### Band gap and formation energy of crystals of space group Cm

We calculated the band gap and formation energy of 14 crystals of space group Cm with PBEsol. The calculations used VASP 6.6.1. The table gives the results. The column for mean atomic mass is derived from the formula rather than calculated.

| crystal | band gap (eV) | formation energy (eV/atom) | mean atomic mass (u) |
|---|---|---|---|
| Si3Ge5Sn2 | 0.0 | 0.0575 | 68 |
| In3Au2PdSn6 | 0.0 | -0.1171 | 130 |
| Ge4Te3S5 | 0.0 | -0.1173 | 69 |
| CdHg3Pb2Te4Se2 | 0.5 | -0.2340 | 150 |
| Al7InSb4As2P2 | 0.6 | -0.2391 | 63 |
| Ni2Pt4IrRuSi8 | 0.0 | -0.7175 | 88 |
| CdCo4O5 | 0.0 | -0.7203 | 43 |
| Be6TeS5 | 2.2 | -0.9243 | 28 |
| Zn3CdHg2O6 | 0.0 | -0.9673 | 67 |
| Y3Sc3AlN7 | 0.2 | -1.7869 | 38 |
| Zr3HfTi2N6 | 0.0 | -1.9240 | 53 |
| Ta2NbSbO10 | 2.2 | -2.4854 | 53 |
| Y2HfGeO7 | 4.3 | -3.1546 | 49 |
| HfTi2O5 | 0.0 | -3.1562 | 44 |

Si3Ge5Sn2 has the highest formation energy, 0.0575 eV/atom. HfTi2O5 has the lowest formation energy, -3.1562 eV/atom. The mean atomic mass largely follows the formation energy. Crystals with a higher formation energy mostly show a higher mean atomic mass. Compare Be6TeS5 with Ta2NbSbO10. The formation energy of Be6TeS5 is higher, at -0.9243 eV/atom against -2.4854 eV/atom. But its mean atomic mass is lower, at 28 u against 53 u. The formation energy of In3Au2PdSn6 (-0.1171 eV/atom) is close to that of Ge4Te3S5 (-0.1173 eV/atom). The mean atomic mass, however, is 130 u for In3Au2PdSn6 and 69 u for Ge4Te3S5. The mean formation energy is -2.7449 eV/atom among the 3 crystals that contain hafnium and -0.7502 eV/atom among the remaining ones.